These are calculated values, not measured ones: minimum direct gap, effective electron mass and effective hole mass for 8 crystals of two elements, computed with r2SCAN+D3(BJ) using GPAW. These runs start from structures that had already been relaxed with r2SCAN. The mean atomic mass is not a calculated result. It follows directly from the chemical formula.

| crystal | structure | minimum direct gap (eV) | mean atomic mass (u) | electron mass (mₑ) | hole mass (mₑ) |
|---|---|---|---|---|---|
| Cs2S3 | Cmc2_1 | 1.7 | 72.40 | 0.683 | 3.754 |
| Li2S | Pn-3m | 3.6 | 15.31 | 0.423 | 2.590 |
| BiCl3 | P6_3/m | 3.6 | 78.83 | 0.779 | 1.898 |
| Li2S3 | Cmc2_1 | 2.3 | 22.01 | 0.623 | 1.334 |
| Ag2S | Pn-3m | 1.9 | 82.60 | 0.361 | 0.626 |
| K3Sb | Fm-3m | 1.3 | 59.76 | 0.164 | 0.611 |
| Cu2S | Pn-3m | 1.7 | 53.05 | 0.230 | 0.554 |
| K3Bi | Fm-3m | 0.8 | 81.57 | 0.106 | 0.374 |

There is a tendency for the effective electron mass to be larger where the minimum direct gap is larger. Compare Li2S with Cs2S3: at 3.6 eV against 1.7 eV, the minimum direct gap of Li2S is larger, while its effective electron mass of 0.423 mₑ is smaller than the 0.683 mₑ of Cs2S3.